The table lists 6 sheets that contain nitrogen with their band gap and energy above the bulk. I calculated all values with LDA in SIESTA.

| crystal | form | band gap (eV) | energy above the bulk (J/m²) |
|---|---|---|---|
| MoBiN3 | 2 layers | 0.0 | 3.234 |
| NbWI2N2 | 2 layers | 0.0 | 0.483 |
| NbWN2Cl2 | single layer | 0.0 | 0.407 |
| BN | 5 layers | 4.1 | 0.258 |
| Hf2BrN2Cl | 2 layers | 1.7 | 0.212 |
| HfIN | 2 layers | 0.7 | 0.163 |

As a rule, the energy above the bulk is lower where the band gap is larger, with some exceptions. I note an exception in BN and HfIN. The band gap is 4.1 eV for BN and 0.7 eV for HfIN, and the energy above the bulk is 0.258 J/m² and 0.163 J/m², so the energy above the bulk of BN is higher.